So far I have finished 9 oxygen vacancies in crystals that contain oxygen. The table shows their maximum shift of a host atom, maximum gap near the Fermi level and defect formation energy, all calculated with PBEsol in VASP 6.6.1.

| crystal | crystal structure | defect | max. shift of a host atom (Å) | max. gap near the Fermi level (eV) | defect formation energy (eV) |
|---|---|---|---|---|---|
| LaYO3 | P3m1 | O vacancy (3-fold site), cell of 29 atoms | 0.454 | 2.954 | 6.466 |
| Y2TeO2 | I4/mmm | O vacancy, cell of 24 atoms | 0.043 | 0.719 | 6.435 |
| Mg2ZnO3 | C2/m | O vacancy (next to 3 Mg and 3 Zn), −1% biaxial strain in the (11-20) plane, cell of 23 atoms | 0.177 | 1.976 | 5.312 |
| ZrTiPb2O6 | P4mm | O vacancy (next to 2 Ti), cell of 29 atoms | 0.263 | 1.126 | 4.689 |
| Zn2Al3InO8 | Cm | O vacancy (site 5 of 8), cell of 27 atoms | 0.267 | 2.081 | 4.305 |
| SiGe2SnO8 | Imm2 | O vacancy (site 3 of 4), cell of 35 atoms | 0.368 | 1.742 | 4.063 |
| GeSnO4 | Cmmm | O vacancy (next to 1 Ge and 2 Sn), cell of 23 atoms | 0.199 | 1.427 | 3.855 |
| CdAs2O6 | P-31m | O vacancy, cell of 26 atoms | 0.147 | 1.328 | 3.690 |
| LiO | P-62m | O vacancy (site 1 of 2), cell of 35 atoms | 0.370 | 2.245 | −2.271 |

On the whole, a larger maximum gap near the Fermi level is mostly found in the crystals whose maximum shift of a host atom is larger. The trend does not hold for the O vacancy in ZrTiPb2O6 and the O vacancy in Mg2ZnO3. Although the maximum shift of a host atom of the O vacancy in ZrTiPb2O6 is larger (0.263 Å compared with 0.177 Å), its maximum gap near the Fermi level of 1.126 eV is smaller than the 1.976 eV of the O vacancy in Mg2ZnO3.

All defects I consider are neutral. Their energies refer to atoms exchanged with the pure elements.